### Point defects in crystals that contain palladium: density of states near the Fermi level and distance to the site's neighbours

Below are the density of states near the Fermi level and distance to the site's neighbours of 9 point defects in crystals that contain palladium, each calculated with PBE using the unnamed plane-wave code.

\begin{tabular}{lrrrr}
\hline
crystal & crystal structure & defect & DOS within 0.4 eV of the Fermi level (states/eV per atom) & mean distance to neighbours (Å) \\
\hline
NiPdSi2 & P2\_1/m & 12.5\% Ga & 0.301 & 2.5833 \\
Ni5Pd2IrSi8 & Pm & 20\% Li & 0.321 & 2.6068 \\
Ni3Pd & P4/mmm & 25\% Ag & 1.508 & 2.6723 \\
CoNiPdPt & Pmmm & 25\% Al & 1.293 & 2.6947 \\
FePd4 & R-3m & 14.3\% Cr & 1.198 & 2.7298 \\
NiPd & R-3m & 5.56\% Cd & 1.400 & 2.7475 \\
NiPd5 & P-3m1 & Cd-doped, cell of 24 atoms & 1.365 & 2.8111 \\
Ga3Pd7 & C2/m & 7.14\% In & 0.338 & 2.8861 \\
LaPd2Ge2 & I4/mmm & Sr-doped, cell of 25 atoms & 0.603 & 3.3837 \\
\hline
\end{tabular}

Of all entries, Sr-doped LaPd2Ge2 shows the largest distance to the site's neighbours, 3.3837 Å. At the other end is NiPdSi2 with 12.5% Ga, with 2.5833 Å. Across this table, knowing the density of states near the Fermi level says little about the distance to the site's neighbours. Averaged over the 6 crystals that contain nickel, the distance to the site's neighbours is 2.6860 Å, against 2.9999 Å for the rest.